## Distance to the site's neighbours, change in volume per atom and substitution energy across vanadium-doped crystals, calculated values

This memo covers 19 vanadium-doped crystals. For each one the table gives the distance to the site's neighbours, change in volume per atom and substitution energy, calculated with PBE+D3(BJ) in the unnamed plane-wave code.

```
crystal,crystal structure,defect,mean distance to neighbours (Å),change in volume (%),substitution energy (eV)
ReMo3S8,Pmm2,"V-doped, cell of 24 atoms",2.344,-2.015,-0.5
W2MoS6,Cm,"V-doped, cell of 36 atoms",2.349,-1.230,0.0
TaMoS4,P-6m2,"V-doped, +1% biaxial strain in the (0001) plane, cell of 24 atoms",2.373,-0.551,0.1
TaMoTeS3,P3m1,"V-doped, cell of 24 atoms",2.404,-1.264,0.7
LiTi3S6,P-3m1,"V-doped, cell of 40 atoms",2.406,-0.287,1.5
HfSnS4,P-3m1,"V-doped, cell of 24 atoms",2.411,-2.995,-0.3
W4Te3S5,Cm,"V-doped, cell of 24 atoms",2.422,-0.940,-0.4
W2Se3S,P3m1,"V-doped, cell of 24 atoms",2.424,-0.827,-0.3
NbWSeS3,P3m1,"V-doped, cell of 24 atoms",2.436,-1.185,0.4
HfNbS4,P-3m1,"V-doped, cell of 24 atoms",2.438,-0.467,0.7
TaWSe3S,P3m1,"V-doped, cell of 24 atoms",2.460,-1.176,0.4
ZrHf3Se3S5,Cm,"V-doped, cell of 24 atoms",2.473,-2.706,2.7
WMoSe4,C2/m,"V-doped, cell of 24 atoms",2.481,-0.647,0.1
NbWSe4,P-6m2,"V-doped, cell of 24 atoms",2.499,-0.472,-0.2
TaSe2,P6_3/mmc,"V-doped, cell of 24 atoms",2.540,-1.041,0.4
Hf2TiSe6,P-3m1,"V-doped, cell of 36 atoms",2.549,-0.598,1.7
WTeSe,Cm,"V-doped, cell of 24 atoms",2.629,-0.320,-0.4
Mo4Te3S5,P3m1,"V-doped, cell of 48 atoms",2.662,-0.567,-0.1
NbW3Te8,Pm,"V-doped, cell of 48 atoms",2.753,-0.560,0.4
```

I see no clear relation between distance to the site's neighbours and substitution energy in this table. V-doped ZrHf3Se3S5 and V-doped WMoSe4 have nearly the same distance to the site's neighbours (2.473 Å and 2.481 Å) but clearly different substitution energies (2.7 eV and 0.1 eV).

All defects here are neutral. Their energies refer to atoms exchanged with the pure elements.